**Calculated change in volume per atom and distance to the site's neighbours for gallium-doped crystals that contain arsenic**

The table below lists the change in volume per atom and distance to the site's neighbours of 11 gallium-doped crystals that contain arsenic, calculated with PBE in the unnamed code.

| crystal | crystal structure | defect | change in volume (%) | mean distance to neighbours (Å) |
|---|---|---|---|---|
| ZnSiAs2 | R3m | Ga-doped, cell of 28 atoms | 0.6 | 2.47 |
| NaLiSn4As4 | P2/m | Ga-doped, cell of 30 atoms | 0.1 | 2.46 |
| AlInAs2 | Ima2 | Ga-doped, cell of 32 atoms | 0.1 | 2.51 |
| Al3In2As5 | C2 | Ga-doped, cell of 30 atoms | 0.1 | 2.50 |
| SrPtAs | P6_3/mmc | Ga-doped, cell of 24 atoms | 0.1 | 2.47 |
| Al2In2Sb3As | Pm | Ga-doped, cell of 32 atoms | 0.1 | 2.66 |
| CrNiAs | P-62m | Ga-doped, cell of 27 atoms | -0.1 | 2.46 |
| CoAs | Pnma | Ga-doped, cell of 32 atoms | -0.4 | 2.47 |
| In7Sb3As4 | C2 | Ga-doped, cell of 28 atoms | -1.5 | 2.59 |
| Sn4As3 | R-3m | Ga-doped, cell of 28 atoms | -1.8 | 2.66 |
| In6AsP5 | C222 | Ga-doped, cell of 24 atoms | -1.9 | 2.45 |

Ga-doped ZnSiAs2 came out with the largest change in volume per atom, 0.6 %, while Ga-doped In6AsP5 had the smallest change in volume per atom, -1.9 %. Sorting the crystals by distance to the site's neighbours did not bring the change in volume per atom into any clear order.